The table contains 12 crystals that contain oxygen. For each crystal it shows the effective hole mass and band gap, calculated with PBEsol in VASP.

\begin{tabular}{lrr}
\hline
crystal & hole mass (mₑ) & band gap (eV) \\
\hline
LaScPbO4 (I4mm) & 0.86 & 2.04 \\
Ba2LiScO4 (P4/mmm) & 0.92 & 1.80 \\
SrTi2PbO6 (I4mm) & 0.96 & 1.94 \\
Y2ScAlO6 (R-3) & 0.97 & 4.37 \\
Zr2GeSnO8 (P2/m) & 1.78 & 1.74 \\
NbAlO4 (Pnc2) & 1.94 & 3.11 \\
HfTiO4 (Pmmm) & 2.19 & 1.88 \\
Cu2Ag2TeO6 (C2/m) & 2.23 & 0.46 \\
GaFeP2O6 (R3m) & 2.31 & 0.39 \\
ZrTi3O8 (Pmmm) & 2.33 & 1.81 \\
BaSrAs4O12 (P2/m) & 2.38 & 3.34 \\
Mg2MoSiO7 (Cm) & 3.20 & 2.48 \\
\hline
\end{tabular}

Knowing the band gap of a crystal in this table does not tell us much about its effective hole mass.